**Table of calculated volume per atom, formation energy and band gap: crystals that contain oxygen**

Listed below are the volume per atom, formation energy and band gap of 12 crystals that contain oxygen, as calculated with PBE+D3 in CP2K. The synthesizability of these crystals is not addressed by calculations of this kind, and some are known only on paper.

| crystal | structure | volume per atom (Å³) | formation energy (eV/atom) | band gap (eV) |
|---|---|---|---|---|
| AuHg3O2 | Pmma | 19.3 | −0.116 | 0.000 |
| ZnCd2SnO4 | P4mm | 15.4 | −0.970 | 0.000 |
| Bi2SO2 | I4/mmm | 18.2 | −0.977 | 0.689 |
| In2Pb2O5 | Ima2 | 16.9 | −1.274 | 1.192 |
| CdSnO3 | C2/m | 13.8 | −1.296 | 0.389 |
| ZnSnO3 | C2/m | 13.2 | −1.464 | 1.192 |
| CaSn2PbO6 | I-42m | 13.6 | −1.731 | 1.125 |
| Ca2PbO4 | Pbam | 14.2 | −2.178 | 1.552 |
| SrCO3 | Pnma | 13.4 | −2.308 | 4.456 |
| Al2SiO5 | P-1 | 9.3 | −2.952 | 5.587 |
| Ba3CaMg2B3O9F3 | R3 | 14.5 | −2.988 | 3.974 |
| La2AlGaO6 | R-3 | 11.6 | −3.005 | 4.401 |

The volume per atom is largest for AuHg3O2 (19.3 Å³) and smallest for Al2SiO5 (9.3 Å³). A broad positive relation between formation energy and volume per atom is seen: the crystals with a higher formation energy mostly show a larger volume per atom. One deviation is seen for ZnSnO3 compared with Ba3CaMg2B3O9F3: the formation energy is higher for ZnSnO3 (−1.464 eV/atom) than for Ba3CaMg2B3O9F3 (−2.988 eV/atom), whereas the volume per atom of ZnSnO3 (13.2 Å³) is smaller than that of Ba3CaMg2B3O9F3 (14.5 Å³). The volume per atom of Al2SiO5 is 9.3 Å³, that of Ba3CaMg2B3O9F3 is 14.5 Å³, although their formation energies are close, at −2.952 eV/atom and −2.988 eV/atom.